Point defects in crystals that contain oxygen: change in volume per atom and distance to the site's neighbours

Listed are 7 point defects in crystals that contain oxygen with their change in volume per atom and distance to the site's neighbours, as calculated with SevenNet-l3i5 in SevenNet.

```
crystal    crystal structure                      defect  change in volume (%)  mean distance to neighbours (Å)
TaNbO5                    Pm  Cl-doped, cell of 28 atoms                   1.3                            2.426
TiNbPb2O6               Pmm2                     16.7% N                   7.8                            2.340
Ta2O5                   C2/c                        5% N                   0.9                            1.906
Al2NiO4               spinel  Au-doped, cell of 28 atoms                   3.0                            2.124
Mg2ZrO4                I-42d                     6.25% N                   0.7                            2.070
Mg3Zn4O7                  Cm                     7.14% N                   0.3                            2.004
NaBiO3                   R-3  Ag-doped, cell of 30 atoms                  -0.3                            2.454
```

Here change in volume per atom gives no clear indication of distance to the site's neighbours. Ag-doped NaBiO3 has the smallest change in volume per atom (-0.3 %), and TiNbPb2O6 with 16.7% N the largest (7.8 %).